Calculated formation energy, volume per atom and density of crystals that contain phosphorus

Calculations with UPET 0.3.1 at the PET-MAD-S 1.6 level furnish the formation energy, volume per atom and density of the 11 crystals that contain phosphorus collected in the following table.

| crystal | structure | formation energy (eV/atom) | volume per atom (Å³) | density (g/cm³) |
|---|---|---|---|---|
| BaBPF10 | P-62m | -3.327 | 14.82 | 3.18 |
| Al5GaAs3P2N | Cm | -0.570 | 19.81 | 3.53 |
| CaCuP | P6_3/mmc | -1.003 | 18.29 | 4.07 |
| LuGaAsP | Pmm2 | -0.690 | 25.58 | 5.69 |
| AgP2 | P2_1/c | -0.039 | 18.98 | 4.95 |
| YP | rock salt | -1.891 | 23.01 | 4.33 |
| GaIn3As3P | Amm2 | -0.386 | 26.33 | 5.28 |
| Al2SbAsP2 | P3m1 | -0.282 | 24.55 | 3.52 |
| Rb5PBr2 | P4/mmm | -1.049 | 59.63 | 2.15 |
| SnP | rock salt | 0.005 | 21.37 | 5.82 |
| VHgPb3P4 | P-43m | 0.165 | 27.33 | 6.73 |

The formation energy is highest for VHgPb3P4, with 0.165 eV/atom, and lowest for BaBPF10, with -3.327 eV/atom. The formation energy and the density broadly rise together: where the one is higher, the other is usually higher as well. The tendency does not hold for Al2SbAsP2 and LuGaAsP. Although the formation energy of Al2SbAsP2 is higher (-0.282 eV/atom as against -0.690 eV/atom), its density of 3.52 g/cm³ is lower than the 5.69 g/cm³ of LuGaAsP.